Longitudinal speed of sound and volume per atom of crystals of space group P-43m

The longitudinal speed of sound and volume per atom shown below were not measured but calculated, with MACE-MPA-0+D3(BJ) in MACE 0.3.16, for 16 crystals of space group P-43m.

```
crystal      longitudinal speed of sound (km/s)  volume per atom (Å³)
NbAg3Se4                                  2.763                  28.8
In4PN3                                    5.088                  17.6
CaMg7Si4                                  6.927                  21.3
La4Pt4Bi3Sb                               3.580                  26.6
Al4Sb3As                                  4.895                  27.2
NbAu3Se4                                  2.370                  25.9
Al4As3P                                   6.463                  22.1
La4Pt4BiSb3                               3.663                  25.9
Ga3InSb4                                  3.822                  30.2
Ti4Ni4Si3Ge                               6.697                  14.1
Mg3CdO4                                   6.241                  12.9
Hf3TiO8                                   5.530                  10.7
Hf3SiO8                                   6.366                  10.4
GaIn3Sb4                                  3.578                  33.1
Al4AsN3                                   7.845                  12.6
SiGe3C4                                   7.980                  11.7
```

Of all the crystals listed, SiGe3C4 has the highest longitudinal speed of sound (7.980 km/s) and NbAu3Se4 the lowest (2.370 km/s). In most cases, the crystal with the larger volume per atom of a pair is also the one whose longitudinal speed of sound is lower, so one property tends to fall as the other rises. Not every pair follows the trend, however. CaMg7Si4 has a larger volume per atom than Hf3TiO8, with 21.3 Å³ compared with 10.7 Å³, but its longitudinal speed of sound of 6.927 km/s is higher than the 5.530 km/s of Hf3TiO8. If we separate the crystals that contain silicon from the others, we find a mean longitudinal speed of sound of 6.992 km/s for these 4 and 4.653 km/s for the remaining ones.